Calculations with PET-OMat-S in UPET 0.3.1 give the Poisson's ratio and minimum optical phonon frequency of 13 crystals of two elements. The table collects the results.

```
crystal    structure  Poisson's ratio  min. optical phonon at Γ (cm⁻¹)
Li3Ag          Fm-3m            0.363                           162.45
Si9C            Imm2            0.221                           118.20
SiO2          P3_121            0.095                           118.17
Pt4Mo           I4/m            0.328                           107.39
Si11Sn            C2            0.222                           100.66
Al3W2         I4/mmm            0.326                            99.92
HfZn2    cubic Laves            0.254                            99.83
V2S5            C2/c            0.229                            83.42
RuRe3         P2_1/m            0.306                            80.84
Co3Ag          P-6m2            0.336                            60.10
Si7Sn           Amm2            0.234                            59.11
Cu3Pt2          R-3m            0.333                            45.37
Ge3Pb           C2/m            0.281                            24.33
```

At the top of the range lies Li3Ag, with a minimum optical phonon frequency of 162.45 cm⁻¹. At the bottom lies Ge3Pb, with 24.33 cm⁻¹. The table gives no sign of a clear link between the Poisson's ratio and the minimum optical phonon frequency. Compare Pt4Mo and Cu3Pt2. Their Poisson's ratio is nearly the same, 0.328 and 0.333. Their minimum optical phonon frequency, however, differs clearly: 107.39 cm⁻¹ and 45.37 cm⁻¹.